**Calculated density and volume per atom for crystals of two elements**

For 13 crystals of two elements I computed the density and volume per atom using LDA as implemented in VASP 6.6.1. The values are collected below. Unlike the other columns, the mean atomic mass needs no calculation, since the formula fixes it.

| crystal | density (g/cm³) | volume per atom (Å³) | mean atomic mass (u) |
|---|---|---|---|
| NaF (CsCl type) | 3.4 | 10.2 | 20.99 |
| LiGa (Fd-3m) | 4.6 | 13.9 | 38.33 |
| Ni3Si (Cu3Au type) | 8.4 | 10.1 | 51.04 |
| CeO2 (fluorite) | 7.4 | 12.8 | 57.37 |
| InCu2 (P6_3/mmc) | 9.4 | 14.2 | 80.64 |
| ScAg3 (Fm-3m) | 9.0 | 17.0 | 92.14 |
| NaLu (P4/mmm) | 5.8 | 28.3 | 98.98 |
| ZrCd (P4/nmm) | 8.3 | 20.5 | 101.82 |
| Hf3N2 (R-3m) | 14.1 | 13.3 | 112.70 |
| Pd3Bi (Fm-3m) | 13.2 | 16.6 | 132.06 |
| PbSe (zinc blende) | 6.3 | 37.9 | 143.09 |
| MnAu2 (I4/mmm) | 16.1 | 15.5 | 149.63 |
| BaHg (wurtzite) | 6.5 | 43.4 | 168.96 |

Crystals with a larger volume per atom mostly have a higher mean atomic mass as well, though not without exceptions. An exception I find is NaLu, whose volume per atom (28.3 Å³) is larger than that of MnAu2 (15.5 Å³) while its mean atomic mass (98.98 u) is lower than that of MnAu2 (149.63 u). I see the same kind of exception for ScAg3 and Hf3N2. With 17.0 Å³, ScAg3 has a larger volume per atom than Hf3N2 with 13.3 Å³, but its mean atomic mass of 92.14 u is lower than the 112.70 u of Hf3N2. In this set the volume per atom is smallest for Ni3Si (10.1 Å³) and largest for BaHg (43.4 Å³).